This table gives calculated elastic constant C44 and volume per atom for 14 crystals of space group P3m1. The calculations used PET-OMAD-S and were run in UPET 0.3.1.

| crystal | C44 (GPa) | volume per atom (Å³) |
|---|---|---|
| TaNbWC3 | 186 | 10.740 |
| ScGa2In3N6 | 46 | 13.911 |
| TiWSeS | 156 | 15.026 |
| AlGa3P2N2 | 47 | 15.471 |
| TaWMo3As5 | 146 | 16.017 |
| Al3Ga5As5N3 | 37 | 17.979 |
| Si2Ge2PbC | 0 | 18.177 |
| Zn5CdSe6 | 21 | 23.284 |
| CaMg2BiP | 35 | 25.102 |
| ReWTeSe9 | 17 | 25.600 |
| Cd2TeS | 9 | 29.258 |
| SiGe4Sn8Pb3 | 16 | 31.692 |
| AlGa5Bi6 | 15 | 31.705 |
| BaSrHgBi2 | 20 | 36.142 |

The largest volume per atom belongs to BaSrHgBi2 (36.142 Å³), the smallest volume per atom to TaNbWC3 (10.740 Å³). As a rule, a larger volume per atom comes with a lower elastic constant C44 here, with some exceptions. BaSrHgBi2 and Si2Ge2PbC run the other way. The volume per atom of BaSrHgBi2, at 36.142 Å³, is larger than the 18.177 Å³ of Si2Ge2PbC, yet the elastic constant C44 of BaSrHgBi2 is higher, at 20 GPa against 0 GPa. Averaged over the 3 crystals that contain bismuth, the volume per atom is 30.983 Å³. For the others it is 19.741 Å³.